Calculated distance to the site's neighbours and substitution energy for point defects in crystals that contain titanium

The table below lists the distance to the site's neighbours and substitution energy of 14 point defects in crystals that contain titanium, calculated with PET-OMat-S in UPET 0.3.1.

| crystal | crystal structure | defect | mean distance to neighbours (Å) | substitution energy (eV) |
|---|---|---|---|---|
| HfTi2CN2 | P3m1 | Na-doped, cell of 24 atoms | 2.32 | 4.07 |
| Ti2CuS4 | spinel | Fe-doped, cell of 28 atoms | 2.24 | 0.61 |
| TiPt6Si2 | P-6 | Zn-doped, cell of 27 atoms | 2.69 | 0.34 |
| ZrTi2CN2 | I4mm | B-doped, cell of 30 atoms | 2.26 | 3.13 |
| TiNbH4 | R-3m | Zr-doped, cell of 24 atoms | 2.04 | −0.13 |
| Ti5Ni4P4 | I4/m | Co-doped, cell of 26 atoms | 2.57 | 0.19 |
| TiMoCN | P3m1 | V-doped, cell of 36 atoms | 2.16 | −0.67 |
| BaTiO3 | P4mm | Rb-doped, cell of 40 atoms | 2.96 | 3.78 |
| HfTiC2 | R-3m | Ag-doped, cell of 28 atoms | 2.32 | 6.53 |
| Mg2TiSiO6 | R3 | In-doped, cell of 40 atoms | 2.17 | 6.10 |
| TiSe | NiAs type | Hf-doped, cell of 36 atoms | 2.66 | 0.22 |
| ZrHf2TiO8 | I-4 | Si-doped, cell of 48 atoms | 1.70 | 1.00 |
| TiSi4C5 | R3m | Al-doped, cell of 40 atoms | 2.00 | 1.45 |
| Ti4Nb3Al9 | P4/mmm | V-doped, cell of 32 atoms | 2.81 | 0.50 |

The substitution energy ranges from −0.67 eV for V-doped TiMoCN to 6.53 eV for Ag-doped HfTiC2. Within this set, the substitution energy shows no evident dependence on the distance to the site's neighbours. For the rest of the table the mean substitution energy is 1.41 eV, whereas for the 3 crystals that contain hafnium it is 3.87 eV. A similar distance to the site's neighbours does not imply a similar substitution energy. For V-doped TiMoCN and In-doped Mg2TiSiO6, the distance to the site's neighbours is 2.16 Å and 2.17 Å, respectively, while the substitution energy is −0.67 eV and 6.10 eV. All defects considered are neutral. Their energies refer to atoms exchanged with the pure elements.